### Calculated lattice parameter a and density for crystals of space group P-6

The table lists lattice parameter a and density for 10 crystals of space group P-6. All values were calculated with PW91 in SIESTA 5.4.2.

\begin{tabular}{lrr}
\hline
crystal & a (Å) & density (g/cm³) \\
\hline
TaCrN2 & 5.08 & 10.434 \\
TaVN2 & 5.10 & 10.300 \\
NbMoN2 & 5.20 & 7.946 \\
TaMoN2 & 5.21 & 11.183 \\
TaNbN2 & 5.25 & 10.791 \\
HfMoCN & 5.33 & 10.321 \\
Ti3Co3Si2Ge & 6.12 & 6.213 \\
Ba2CuS3 & 7.23 & 3.409 \\
Ba2CuSe3 & 7.56 & 3.964 \\
Ba2CuTe3 & 8.07 & 4.074 \\
\hline
\end{tabular}

The table shows a tendency: a larger lattice parameter a goes mostly with a lower density. The tendency does not always hold. For TaNbN2, the lattice parameter a is larger than for TaVN2 (5.25 Å against 5.10 Å), and still its density is higher (10.791 g/cm³ against 10.300 g/cm³). The same break shows for TaMoN2 against TaCrN2. With the larger lattice parameter a, 5.21 Å against 5.08 Å, TaMoN2 still has a density that is higher, 11.183 g/cm³ against 10.434 g/cm³. Compare NbMoN2 (lattice parameter a 5.20 Å, density 7.946 g/cm³) with TaMoN2 (lattice parameter a 5.21 Å, density 11.183 g/cm³). Close in the first, clearly apart in the second.